### Maximum shift of a host atom, gap between filled and empty levels and defect formation energy in a set of oxygen interstitials in crystals that contain oxygen

This table gives calculated values of the maximum shift of a host atom, gap between filled and empty levels and defect formation energy for 17 oxygen interstitials in crystals that contain oxygen, with every calculation done in Quantum ESPRESSO 7.5 at the PBEsol level.

```json
[
  {"crystal": "LaYH6O6", "crystal structure": "P-6", "defect": "O interstitial, cell of 29 atoms", "max. shift of a host atom (Å)": 1.165, "gap between filled and empty levels (eV)": 3.97, "defect formation energy (eV)": 0.3},
  {"crystal": "NaNbO3", "crystal structure": "R-3", "defect": "O interstitial, cell of 41 atoms", "max. shift of a host atom (Å)": 0.936, "gap between filled and empty levels (eV)": 3.61, "defect formation energy (eV)": 0.8},
  {"crystal": "CdO", "crystal structure": "wurtzite", "defect": "O interstitial, −1% biaxial strain in the (0001) plane, cell of 37 atoms", "max. shift of a host atom (Å)": 0.890, "gap between filled and empty levels (eV)": 0.00, "defect formation energy (eV)": 3.4},
  {"crystal": "CaMgO2", "crystal structure": "R-3m", "defect": "O interstitial, cell of 29 atoms", "max. shift of a host atom (Å)": 0.822, "gap between filled and empty levels (eV)": 4.23, "defect formation energy (eV)": 1.6},
  {"crystal": "InGaZnO4", "crystal structure": "Imma", "defect": "O interstitial, cell of 29 atoms", "max. shift of a host atom (Å)": 0.807, "gap between filled and empty levels (eV)": 1.25, "defect formation energy (eV)": 1.7},
  {"crystal": "AlGaIn2O6", "crystal structure": "P-6m2", "defect": "O interstitial, cell of 31 atoms", "max. shift of a host atom (Å)": 0.795, "gap between filled and empty levels (eV)": 2.07, "defect formation energy (eV)": 1.8},
  {"crystal": "BaSrTi2O6", "crystal structure": "I4mm", "defect": "O interstitial, cell of 31 atoms", "max. shift of a host atom (Å)": 0.745, "gap between filled and empty levels (eV)": 1.99, "defect formation energy (eV)": 1.7},
  {"crystal": "Cr2O3", "crystal structure": "R-3c", "defect": "O interstitial, cell of 41 atoms", "max. shift of a host atom (Å)": 0.721, "gap between filled and empty levels (eV)": 1.26, "defect formation energy (eV)": 6.3},
  {"crystal": "ZrTi3O8", "crystal structure": "Cm", "defect": "O interstitial, cell of 37 atoms", "max. shift of a host atom (Å)": 0.702, "gap between filled and empty levels (eV)": 2.39, "defect formation energy (eV)": 0.9},
  {"crystal": "SiGeO4", "crystal structure": "Cmmm", "defect": "O interstitial, +2% biaxial strain in the (001) plane, cell of 25 atoms", "max. shift of a host atom (Å)": 0.690, "gap between filled and empty levels (eV)": 2.74, "defect formation energy (eV)": 3.6},
  {"crystal": "MgGa2O4", "crystal structure": "spinel", "defect": "O interstitial, cell of 29 atoms", "max. shift of a host atom (Å)": 0.678, "gap between filled and empty levels (eV)": 2.40, "defect formation energy (eV)": 2.1},
  {"crystal": "LiCu3O2", "crystal structure": "R-3m", "defect": "O interstitial, cell of 25 atoms", "max. shift of a host atom (Å)": 0.613, "gap between filled and empty levels (eV)": 0.08, "defect formation energy (eV)": -0.2},
  {"crystal": "ZrHf2TiO8", "crystal structure": "Pm", "defect": "O interstitial, cell of 25 atoms", "max. shift of a host atom (Å)": 0.528, "gap between filled and empty levels (eV)": 2.61, "defect formation energy (eV)": 1.7},
  {"crystal": "GeO2", "crystal structure": "Pbcn", "defect": "O interstitial, cell of 25 atoms", "max. shift of a host atom (Å)": 0.476, "gap between filled and empty levels (eV)": 1.63, "defect formation energy (eV)": 4.0},
  {"crystal": "Ba2CuClO2", "crystal structure": "R-3m", "defect": "O interstitial, cell of 25 atoms", "max. shift of a host atom (Å)": 0.231, "gap between filled and empty levels (eV)": 0.44, "defect formation energy (eV)": -0.8},
  {"crystal": "MgCo4O8", "crystal structure": "R3m", "defect": "O interstitial, cell of 27 atoms", "max. shift of a host atom (Å)": 0.133, "gap between filled and empty levels (eV)": 0.00, "defect formation energy (eV)": 1.4},
  {"crystal": "WO3", "crystal structure": "P4/nmm", "defect": "O interstitial, cell of 33 atoms", "max. shift of a host atom (Å)": 0.039, "gap between filled and empty levels (eV)": 0.03, "defect formation energy (eV)": 3.4}
]
```

Of all the crystals in the table, the O interstitial in Cr2O3 has the highest defect formation energy at 6.3 eV, while the O interstitial in Ba2CuClO2 has the lowest defect formation energy at -0.8 eV. Knowing the defect formation energy of a crystal in this table does not give a clear indication of its gap between filled and empty levels.

The defect energies refer to neutral defects, where atoms are exchanged with the pure elements.